## Mean nearest-neighbour distance, formation energy and minimum optical phonon frequency in crystals of four elements, calculated values

Calculated data: mean nearest-neighbour distance, formation energy and minimum optical phonon frequency of 10 crystals of four elements. Method: MACE-MPA-0. Program: MACE 0.3.16.

\begin{tabular}{lrrr}
\hline
crystal & mean nearest-neighbour distance (Å) & formation energy (eV/atom) & min. optical phonon at Γ (cm⁻¹) \\
\hline
NaLaZr2O6 (Cm) & 2.138 & -3.266 & -27.42 \\
Sr2ScNbO6 (I4/m) & 2.150 & -3.244 & -63.66 \\
La2Al3BiO9 (P-3m1) & 2.065 & -3.020 & -143.21 \\
Na2TaNbO6 (R-3) & 2.086 & -2.694 & -121.26 \\
Ba2SbPO6 (Fm-3m) & 2.066 & -2.179 & -191.44 \\
Hf4Ru2BN (P-3m1) & 2.404 & -0.670 & 35.50 \\
ZnCd2NiSe4 (Pm) & 2.481 & -0.440 & 23.83 \\
CoNiOsSi6 (Imm2) & 2.345 & -0.363 & 76.44 \\
InCd2Ag4Pd (R-3m) & 2.856 & -0.079 & 43.25 \\
Mn2ReSnC (P4/mmm) & 2.161 & 0.067 & 49.94 \\
\hline
\end{tabular}

The mean nearest-neighbour distance follows the minimum optical phonon frequency in most cases. A higher minimum optical phonon frequency tends to mean a larger mean nearest-neighbour distance. An example that breaks the trend is Mn2ReSnC, whose minimum optical phonon frequency of 49.94 cm⁻¹ is higher than the 23.83 cm⁻¹ of ZnCd2NiSe4, but whose mean nearest-neighbour distance of 2.161 Å is smaller than the 2.481 Å of ZnCd2NiSe4. The largest mean nearest-neighbour distance is that of InCd2Ag4Pd, at 2.856 Å. The smallest mean nearest-neighbour distance is that of La2Al3BiO9, at 2.065 Å.

Imaginary phonon frequencies are listed here as negative numbers. Any such entry shows that the structure is unstable in this form.